This table holds calculated density of states near the Fermi level, density and Fermi velocity for 9 crystals that contain phosphorus. The method is PBE, the program GPAW 26.7.0. PBE usually gives volumes slightly larger than measured, and so densities slightly too low. These results say nothing about whether every crystal listed can be made. Some of them exist only on paper.

\begin{tabular}{lrrr}
\hline
crystal & DOS within 0.2 eV of the Fermi level (states/eV per atom) & density (g/cm³) & mean Fermi velocity (×10⁵ m/s) \\
\hline
SrInP (P-6m2) & 0.41 & 4.7 & 5.385 \\
MnCrP2 (P-3m1) & 0.62 & 5.6 & 2.846 \\
MnCdPI (P3m1) & 0.49 & 5.7 & 3.642 \\
NbP2 (P6/mmm) & 0.70 & 5.8 & 6.251 \\
ZnSnBiP (Pmm2) & 0.19 & 6.0 & 4.001 \\
Hg2PCl (R3m) & 0.15 & 6.4 & 3.334 \\
CaHfPN (R3m) & 0.16 & 6.5 & 5.462 \\
Sn2PN (R-3m) & 0.37 & 6.5 & 8.479 \\
Ni2PI (P-6m2) & 0.82 & 6.7 & 3.374 \\
\hline
\end{tabular}

At 6.7 g/cm³, the density of Ni2PI is the highest in the table. At 4.7 g/cm³, that of SrInP is the lowest. Sorting by Fermi velocity leaves the density without any clear pattern.